# Calculated Poisson's ratio, mean nearest-neighbour distance, shear modulus and effective electron mass of crystals of space group R3

Listed below are 11 crystals of space group R3 together with their Poisson's ratio, mean nearest-neighbour distance, shear modulus and effective electron mass. These quantities were computed at the PBEsol level, and Quantum ESPRESSO was used for all calculations.

| crystal | Poisson's ratio | mean nearest-neighbour distance (Å) | shear modulus (GPa) | electron mass (mₑ) |
|---|---|---|---|---|
| Al2GaInO6 | 0.293 | 1.909 | 101.57 | 0.308 |
| ScAl2InO6 | 0.270 | 1.924 | 101.55 | 0.419 |
| B6PN5 | 0.142 | 1.610 | 296.82 | 0.408 |
| Y3AlO6 | 0.301 | 2.032 | 70.47 | 0.538 |
| Mg2SiGeO6 | 0.254 | 1.853 | 109.91 | 0.400 |
| AlGa2InO6 | 0.299 | 1.930 | 94.13 | 0.250 |
| Mg2TiGeO6 | 0.281 | 1.900 | 89.11 | 1.347 |
| Mg2TiSnO6 | 0.285 | 1.973 | 79.43 | 0.792 |
| Mg2TiSiO6 | 0.269 | 1.854 | 100.76 | 2.102 |
| ScAlGa2O6 | 0.302 | 1.922 | 95.89 | 0.378 |
| MgZnSn2O6 | 0.321 | 2.037 | 63.73 | 0.237 |

A tendency for the mean nearest-neighbour distance to be larger in crystals whose Poisson's ratio is higher can be seen in the table. This tendency does not hold for ScAlGa2O6 and Mg2TiSnO6. Although ScAlGa2O6 has the higher Poisson's ratio of the two (0.302 against 0.285), its mean nearest-neighbour distance, 1.922 Å, is smaller than that of Mg2TiSnO6, 1.973 Å. A steady increase of the Poisson's ratio is observed down the group in the series Mg2TiSiO6 0.269, Mg2TiGeO6 0.281, Mg2TiSnO6 0.285. The highest Poisson's ratio in the table is found for MgZnSn2O6 (0.321), and the lowest for B6PN5 (0.142).